### Survey of density of states near the Fermi level and outward shift of the neighbours in lanthanum vacancies

Listed below are 11 lanthanum vacancies with their density of states near the Fermi level and outward shift of the neighbours. All values were computed with r2SCAN using the unnamed code.

| crystal | crystal structure | defect | DOS within 0.4 eV of the Fermi level (states/eV per atom) | mean outward shift of neighbours (Å) |
|---|---|---|---|---|
| LaScPd6 | P4/mmm | La vacancy, cell of 31 atoms | 0.597 | −0.098 |
| LaRh3B2 | P6/mmm | La vacancy, cell of 35 atoms | 0.390 | −0.038 |
| LaPt3Si | P4mm | La vacancy, cell of 29 atoms | 0.380 | −0.031 |
| LaSi2 | I4_1/amd | La vacancy, cell of 29 atoms | 0.410 | −0.030 |
| La5Sn3 | P6_3/mcm | La vacancy (15-fold site), cell of 31 atoms | 0.890 | −0.017 |
| La5Sb3 | P6_3/mcm | La vacancy (8-fold site), cell of 31 atoms | 0.954 | 0.012 |
| LaRu2As2 | I4/mmm | La vacancy, cell of 24 atoms | 0.445 | 0.019 |
| LaSb | rock salt | La vacancy, cell of 31 atoms | 0.341 | 0.049 |
| LaAs | rock salt | La vacancy, cell of 31 atoms | 0.356 | 0.111 |
| La2C3 | I-43d | La vacancy, cell of 39 atoms | 0.457 | 0.212 |
| La8Pt5Ir | I-4 | La vacancy (next to 3 Pt), cell of 27 atoms | 0.736 | 0.281 |

The data give no clear trend of density of states near the Fermi level with outward shift of the neighbours. The La vacancy in La5Sb3 shows the highest density of states near the Fermi level of the set, 0.954 states/eV per atom, and the La vacancy in LaSb the lowest, 0.341 states/eV per atom.